**Crystals that contain chlorine: effective electron mass and minimum direct gap**

The table lists the effective electron mass and minimum direct gap of 17 crystals that contain chlorine, which we calculate with LDA in Quantum ESPRESSO 7.5. The calculations start from structures relaxed with PBEsol.

| crystal | structure | electron mass (mₑ) | minimum direct gap (eV) |
|---|---|---|---|
| LiCl | rock salt | 0.46 | 6.216 |
| CaClF | P4/nmm | 0.62 | 5.372 |
| Li5BrCl4 | Immm | 0.44 | 5.368 |
| Cs2NaYCl6 | Fm-3m | 1.31 | 4.930 |
| Cs2KYCl6 | Fm-3m | 0.40 | 4.872 |
| Rb3Ca2Cl7 | I4/mmm | 0.42 | 4.796 |
| Cs2LiYCl6 | Fm-3m | 1.20 | 4.745 |
| Cs3BrCl2 | P-6m2 | 0.39 | 4.181 |
| Cs2YAgCl6 | Fm-3m | 0.36 | 3.975 |
| CsRbICl | P4mm | 0.37 | 3.822 |
| LaCN2Cl | P2_1/m | 1.95 | 3.611 |
| CsKHCl | P4mm | 0.79 | 2.996 |
| Rb3Sb2Cl9 | P321 | 0.88 | 2.315 |
| Cs3Sb2Cl9 | P321 | 0.86 | 2.189 |
| Li4NCl | R-3m | 0.42 | 1.926 |
| Ca2AsCl | P3m1 | 0.31 | 1.588 |
| Rb2SeI3Cl3 | R3m | 0.39 | 1.405 |

Of all crystals listed, LaCN2Cl shows the largest effective electron mass, at 1.95 mₑ, while Ca2AsCl shows the smallest, at 0.31 mₑ. The minimum direct gap and the effective electron mass show no clear relation in this table. Moving one element down its group gives the series Cs2LiYCl6 1.20 mₑ, Cs2NaYCl6 1.31 mₑ, Cs2KYCl6 0.40 mₑ, but the effective electron mass does not change in one direction.